The following table holds calculated values. It gives the maximum atomic spin moments for 13 crystals of three elements. The calculations used RPBE in Quantum ESPRESSO 7.5. All structures had already been relaxed with PBE. This is a different method from the one used for the values. The column for mean atomic mass needs no calculation. It is taken from the chemical formula.

| crystal | max. spin moment of an atom (μB) | mean atomic mass (u) |
|---|---|---|
| MnCdTe2 (R-3m) | 4.2 | 105.64 |
| CrAuSe2 (P-3m1) | 3.1 | 101.73 |
| MnCdSe2 (R-3m) | 4.3 | 81.32 |
| CrAuS2 (P-3m1) | 2.8 | 78.27 |
| ZnCr2Se4 (spinel) | 2.9 | 69.32 |
| Mn5CuSe6 (R-3) | 4.0 | 67.67 |
| RuBC (P-6m2) | 0.9 | 41.30 |
| LiIrF6 (R-3) | 0.9 | 39.14 |
| TiFeO3 (R-3) | 3.4 | 30.34 |
| TiMnO3 (R-3) | 4.0 | 30.16 |
| LiRhF6 (R-3) | 0.9 | 27.98 |
| TiVO4 (Imm2) | 0.8 | 27.13 |
| TiVO4 (P2) | 0.7 | 27.13 |

In most cases, the crystal with the larger maximum atomic spin moment also has the higher mean atomic mass. TiMnO3 and CrAuS2 go against this tendency. The maximum atomic spin moment of TiMnO3 is larger, at 4.0 μB against 2.8 μB. Yet its mean atomic mass is lower, at 30.16 u against 78.27 u. 4 crystals in the table contain manganese. Their mean maximum atomic spin moment is 4.1 μB. The mean for the other crystals is 1.8 μB.